**Crystals of four elements and their mean nearest-neighbour distance and density**

For 14 crystals of four elements we calculated the mean nearest-neighbour distance and density with SevenNet-0 in SevenNet 0.13.0, and the table collects those values.

| crystal | mean nearest-neighbour distance (Å) | density (g/cm³) |
|---|---|---|
| Ta2NbMoO8 (P-1) | 2.03 | 7.6 |
| YSc2In2N5 (Immm) | 2.30 | 6.2 |
| ZrTiInN (P-6m2) | 2.39 | 6.9 |
| CdHg3Te2S2 (Cmm2) | 2.68 | 6.8 |
| Zr2GaTlO6 (Amm2) | 2.06 | 6.1 |
| CaLi4CdSi2 (R-3m) | 2.69 | 2.9 |
| CaZn5Cd2O8 (P3m1) | 2.05 | 5.3 |
| Fe6Si3Ge2Sn (P3m1) | 2.40 | 6.7 |
| Sr2NiTeO6 (I4/m) | 2.10 | 5.9 |
| HfCo2MoSi2 (Pmc2_1) | 2.40 | 9.1 |
| Na2CuW2O8 (P-1) | 1.94 | 6.0 |
| Ca2TiCrO6 (P4/mmm) | 2.07 | 4.0 |
| HfSi2GeO8 (P-1) | 1.83 | 6.3 |
| Ca2IrSnO6 (P4/mmm) | 2.16 | 6.2 |

For mean nearest-neighbour distance, the two ends are CaLi4CdSi2 at 2.69 Å and HfSi2GeO8 at 1.83 Å. Density and mean nearest-neighbour distance don't seem to be connected in any clear way for these crystals. Compare YSc2In2N5 and HfSi2GeO8. Their density is nearly the same, 6.2 g/cm³ and 6.3 g/cm³, but their mean nearest-neighbour distance differs clearly, 2.30 Å against 1.83 Å.